**Calculated formation energy and Debye temperature of crystals of space group P2**

The table lists the calculated formation energy and Debye temperature of 9 crystals of space group P2. All values were obtained with PET-OMAD-S in UPET 0.3.1.

| crystal | formation energy (eV/atom) | elastic Debye temperature (K) |
|---|---|---|
| TiVWSi6 | -0.558 | 627.58 |
| Ta3Mo3C4N2 | -0.587 | 621.45 |
| In7Cu2Ag2Au | -0.020 | 125.71 |
| ZrTaNbSi6 | -0.621 | 541.63 |
| HfTiWSi6 | -0.546 | 530.16 |
| ZnHg5SeS5 | -0.287 | 175.55 |
| Zn2Cd2TeSe2S | -0.554 | 216.30 |
| ZrTiWSi6 | -0.555 | 563.73 |
| Ta3Mo3C5N | -0.422 | 596.84 |

The formation energy and the Debye temperature tend to move in opposite directions: where the formation energy is higher, the Debye temperature is mostly lower. Compared with ZrTaNbSi6, TiVWSi6 has a higher formation energy (-0.558 eV/atom against -0.621 eV/atom) but a Debye temperature that is higher (627.58 K against 541.63 K). This pair runs against the tendency. Averaged over the 4 crystals that contain silicon, the formation energy is -0.570 eV/atom. For the remaining crystals it is -0.374 eV/atom. The formation energy is highest for In7Cu2Ag2Au, at -0.020 eV/atom, and lowest for ZrTaNbSi6, at -0.621 eV/atom.